## Reading a table of crystals that contain strontium: maximum zone-centre phonon frequency without LO shift, band gap and minimum optical phonon frequency

Consider the following 8 crystals that contain strontium. Their maximum zone-centre phonon frequency without LO shift, band gap and minimum optical phonon frequency were calculated using Quantum ESPRESSO 7.5 at the PBE level, and the results are given in the table.

\begin{tabular}{lrrrr}
\hline
crystal & structure & max. phonon at Γ, no LO shift (cm⁻¹) & band gap (eV) & min. optical phonon at Γ (cm⁻¹) \\
\hline
Sr2AgAuBi2 & P-6m2 & 125 & 0.0 & -27.01 \\
KSrBr3 & P4/mbm & 164 & 4.0 & -40.53 \\
SrFeCO2 & P4/mmm & 499 & 0.0 & -313.23 \\
Sr2TiO4 & I4/mmm & 540 & 2.0 & 99.54 \\
SrHfO3 & R3m & 560 & 3.8 & -30.26 \\
BaSrTi2O6 & P4mm & 770 & 1.8 & -97.91 \\
SrTiO3 & Imma & 792 & 1.9 & -139.29 \\
SrN2 & I4/mmm & 1526 & 0.0 & 223.17 \\
\hline
\end{tabular}

The maximum zone-centre phonon frequency without LO shift does not follow the band gap in any obvious way here.

Negative entries in the table of phonon frequencies are to be read as imaginary frequencies, and their presence shows that the structure, as given, is not stable. Calculations of this sort leave open whether all of these crystals can be made. Some of them exist only on paper.